## On the band gap and mean nearest-neighbour distance of crystals of space group Pmmm

The following table gives the calculated band gap and mean nearest-neighbour distance of 11 crystals of space group Pmmm. The calculations were carried out with PBE in ABINIT.

```
crystal      band gap (eV)  mean nearest-neighbour distance (Å)
SiGe3O8              2.022                                 1.86
ZrTiH2               0.000                                 1.93
HfNbB4               0.000                                 2.02
BaSrZrTiO6           2.314                                 2.18
Sc3InN4              0.740                                 2.26
Zr3Ti3In2C2          0.000                                 2.37
Ti2SiGe              0.000                                 2.63
TiTaAlCo             0.000                                 2.69
KLiPdBr4             0.895                                 2.70
KAgPdBr4             0.784                                 2.70
CsKPdBr4             1.274                                 2.80
```

Within this set of crystals, the band gap shows no evident dependence on the mean nearest-neighbour distance. Whether each of these crystals can actually be made is not established by such calculations. Some are known only as computed structures.